### Table of mean nearest-neighbour distance, density and formation energy for crystals that contain indium

For 13 crystals that contain indium, the mean nearest-neighbour distance, density and formation energy were calculated with PBE using VASP, and the results are collected below.

| crystal | structure | mean nearest-neighbour distance (Å) | density (g/cm³) | formation energy (eV/atom) |
|---|---|---|---|---|
| AlInCu2O4 | P2/m | 1.91 | 5.7 | -1.55 |
| Sc2AlIn3N6 | P2/m | 2.22 | 6.4 | -0.58 |
| AlIn3SbAsP2 | Pmm2 | 2.55 | 4.7 | -0.23 |
| GaIn3P4 | Cm | 2.48 | 4.5 | -0.25 |
| Al2InP2N | P3m1 | 2.27 | 3.6 | -0.26 |
| AlGa6InSb8 | F-43m | 2.70 | 5.2 | -0.15 |
| AlGaIn2P4 | P3m1 | 2.45 | 4.0 | -0.34 |
| Ga2In2As3P | Pm | 2.49 | 5.0 | -0.28 |
| Al2In3Sb4As | Cm | 2.69 | 4.9 | -0.15 |
| Sc2AlIn2BN6 | Cm | 1.86 | 4.9 | -0.79 |
| La2InCu2 | P4/mbm | 2.88 | 7.0 | -0.35 |
| InNiO3 | P6_3/mmc | 1.95 | 6.4 | -1.13 |
| LiMg2Sc3In2 | P-4m2 | 3.03 | 4.0 | -0.28 |

The largest mean nearest-neighbour distance belongs to LiMg2Sc3In2, and the smallest to Sc2AlIn2BN6. In general, where the mean nearest-neighbour distance is larger, the formation energy is higher too, with some exceptions. La2InCu2 does not fit this tendency. Its mean nearest-neighbour distance is larger than that of GaIn3P4 (2.88 Å against 2.48 Å), yet its formation energy is lower (-0.35 eV/atom against -0.25 eV/atom).